Each row of the table is one of 19 point defects in crystals that contain hafnium. The columns give the defect formation energy and outward shift of the neighbours. These are results of MACE-MPA-0+D3(BJ) calculations in MACE.

```
crystal	crystal structure	defect	defect formation energy (eV)	mean outward shift of neighbours (Å)
Zr2HfTiO8	I-4	Zr vacancy (8-fold site), cell of 23 atoms	16.1	0.20
ZrHfO4	Pban	Zr vacancy, cell of 23 atoms	16.1	0.30
Y2Hf2O7	C2/m	Hf vacancy, cell of 32 atoms	16.0	0.26
ZrHf2Se6	P-3m1	Zr vacancy, cell of 35 atoms	7.4	-0.12
Sr2HfO4	P4_2/ncm	O vacancy (site 3 of 3), cell of 27 atoms	7.0	-0.02
HfSnS4	P3m1	Hf vacancy, cell of 23 atoms	6.9	0.04
Zr3HfO8	P-42m	O vacancy (next to 1 Hf and 1 Zr), cell of 23 atoms	6.0	0.04
HfSnO4	Cmmm	O vacancy (next to 2 Hf and 1 Sn), +3% biaxial strain in the (001) plane, cell of 23 atoms	5.2	-0.14
ZrHf3O8	P-4m2	O vacancy (site 1 of 4), cell of 47 atoms	4.5	0.13
ZrHfPb2O6	R3m	Pb vacancy (site 2 of 2), cell of 29 atoms	4.0	0.18
ZrHfSeS3	P3m1	S vacancy (site 2 of 3), cell of 23 atoms	3.9	0.13
Hf2Se3S	P3m1	Se vacancy (site 1 of 6), cell of 35 atoms	3.2	0.30
Hf2SeS3	P3m1	Se vacancy, cell of 23 atoms	3.1	0.11
HfPtS4	C2/m	Pt vacancy, cell of 35 atoms	2.8	0.11
Hf2CoAuSn2	R3m	Hf vacancy (4-fold site), cell of 23 atoms	2.6	0.04
HfTiN2Cl2	Pmm2	N vacancy (site 1 of 2), cell of 23 atoms	2.4	0.16
Hf2Pt2SeS7	Cm	S vacancy (site 3 of 7), cell of 23 atoms	2.0	0.24
HfSnSe2S2	P3m1	S vacancy (next to 3 Sn), −3.6% biaxial strain in the (0001) plane, cell of 23 atoms	1.8	-0.02
HfSnSe4	P-3m1	Se vacancy (next to 3 Sn), cell of 23 atoms	1.4	0.04
```

Sort the crystals by defect formation energy. The outward shift of the neighbours then follows no clear trend. 5 crystals in the table contain tin. Their mean outward shift of the neighbours is -0.01 Å. The mean for the others is 0.14 Å.